The entries of the following table give the change in volume per atom, distance to the site's neighbours and maximum gap near the Fermi level of 12 point defects in crystals that contain germanium, as computed with PBEsol in Quantum ESPRESSO.

```
crystal	crystal structure	defect	change in volume (%)	mean distance to neighbours (Å)	max. gap near the Fermi level (eV)
Si3Ge7	Imm2	Sb-doped, cell of 30 atoms	2.7	2.630	0.27
Si5Ge3	P-43m	5% Sb	1.5	2.615	0.42
MgGeAs2	I-42d	Ga-doped, cell of 32 atoms	0.1	2.444	0.70
CdGeO3	R-3	12.5% Sb	2.8	2.373	1.41
Ge3N4	I-43d	S-doped, cell of 28 atoms	5.4	2.246	1.17
MgZnGeO4	Imma	F-doped, cell of 28 atoms	2.3	2.188	1.16
MgGeO3	Cm	25% Cu	-0.7	2.131	0.21
Ge2SiN4	I-42d	25% In	7.0	2.038	1.56
GeSnO4	Cmmm	Al-doped, cell of 24 atoms	0.0	1.932	1.38
SiGe5N8	R-3m	Ga-doped, cell of 28 atoms	0.7	1.929	2.28
Si3GeO8	Immm	Al-doped, cell of 36 atoms	1.2	1.865	3.87
SiGeO4	Pmmm	Al-doped, cell of 36 atoms	-0.4	1.864	3.30
```

The maximum gap near the Fermi level ranges from 0.21 eV for MgGeO3 with 25% Cu to 3.87 eV for Al-doped Si3GeO8. In these crystals, a larger maximum gap near the Fermi level generally goes along with a smaller distance to the site's neighbours. A counterexample is provided by Ga-doped MgGeAs2, whose maximum gap near the Fermi level of 0.70 eV is larger than the 0.21 eV of MgGeO3 with 25% Cu, while its distance to the site's neighbours of 2.444 Å is larger than that of MgGeO3 with 25% Cu, which is 2.131 Å. Taking the 3 crystals that contain magnesium as one group, their mean maximum gap near the Fermi level comes to 0.69 eV, against 1.74 eV for all other crystals in the table.